Calculated surface energy and density of states near the Fermi level of films with (111) faces

We calculated the surface energy and density of states near the Fermi level of 7 films with (111) faces with r2SCAN as implemented in the unnamed code, and the table that follows reports the values obtained.

```
crystal,crystal structure,film,surface energy (J/m²),DOS within 0.2 eV of the Fermi level (states/eV per atom)
YSn3(111),Cu3Au type,5.4 Å,0.551,0.552
TiGa3(111),Cu3Au type,6.8 Å,0.675,0.523
NiSi2(111),fluorite,15.6 Å,1.128,0.290
Cu3Au(111),Cu3Au type,10.7 Å,1.327,0.350
InPt3(111),Cu3Au type,9.2 Å,1.442,0.855
Ir(111),fcc,11.1 Å,2.446,1.055
TaCo3(111),Cu3Au type,10.4 Å,3.085,1.097
```

The surface energy of TaCo3(111), 3.085 J/m², is the highest in the set, whereas that of YSn3(111), 0.551 J/m², is the lowest. Crystals with a higher surface energy tend to have a higher density of states near the Fermi level as well, although the trend is not strict. An exception to the trend appears when NiSi2(111) is compared with YSn3(111). The surface energy of NiSi2(111), 1.128 J/m², is higher than that of YSn3(111), 0.551 J/m², and still its density of states near the Fermi level is lower, 0.290 states/eV per atom against 0.552 states/eV per atom.